Calculated values of minimum direct gaps for 13 crystals that contain hydrogen are collected in the table. The calculations used PBE in FLEUR MaX-R8.1. All structures come from an earlier relaxation with PBEsol, a different method. The column of mean atomic mass follows from the formula alone.

```json
[
  {"crystal": "AlH3", "structure": "Pnnm", "minimum direct gap (eV)": 3.397, "mean atomic mass (u)": 7.50},
  {"crystal": "BaSrFeH6", "structure": "F-43m", "minimum direct gap (eV)": 1.315, "mean atomic mass (u)": 31.87},
  {"crystal": "RbMgHBr2", "structure": "Pmmm", "minimum direct gap (eV)": 4.150, "mean atomic mass (u)": 54.12},
  {"crystal": "CaH2", "structure": "Pnma", "minimum direct gap (eV)": 3.732, "mean atomic mass (u)": 14.03},
  {"crystal": "MgCdHF3", "structure": "Cmcm", "minimum direct gap (eV)": 4.655, "mean atomic mass (u)": 32.45},
  {"crystal": "Mg4H7F", "structure": "Amm2", "minimum direct gap (eV)": 4.787, "mean atomic mass (u)": 10.27},
  {"crystal": "Ca5As3H", "structure": "P6_3/mcm", "minimum direct gap (eV)": 0.512, "mean atomic mass (u)": 47.35},
  {"crystal": "BaCaFeH6", "structure": "F-43m", "minimum direct gap (eV)": 1.357, "mean atomic mass (u)": 26.59},
  {"crystal": "KMgHBr2", "structure": "Pmmm", "minimum direct gap (eV)": 4.466, "mean atomic mass (u)": 44.84},
  {"crystal": "BaMgFeH6", "structure": "F-43m", "minimum direct gap (eV)": 1.519, "mean atomic mass (u)": 24.84},
  {"crystal": "LiCuHBr", "structure": "P3m1", "minimum direct gap (eV)": 1.597, "mean atomic mass (u)": 37.85},
  {"crystal": "CsCaH3", "structure": "cubic perovskite", "minimum direct gap (eV)": 3.090, "mean atomic mass (u)": 35.20},
  {"crystal": "HgH2", "structure": "rutile", "minimum direct gap (eV)": 2.761, "mean atomic mass (u)": 67.54}
]
```

Here, knowing the minimum direct gap of a crystal says little about its mean atomic mass. Of the crystals in the table, Mg4H7F has the largest minimum direct gap, 4.787 eV, and Ca5As3H the smallest minimum direct gap, 0.512 eV. A mean minimum direct gap of 1.397 eV belongs to the 3 crystals that contain iron. For the remaining crystals it is 3.315 eV. Whether every crystal here can actually be made is not shown by these calculations. Some are known only on paper.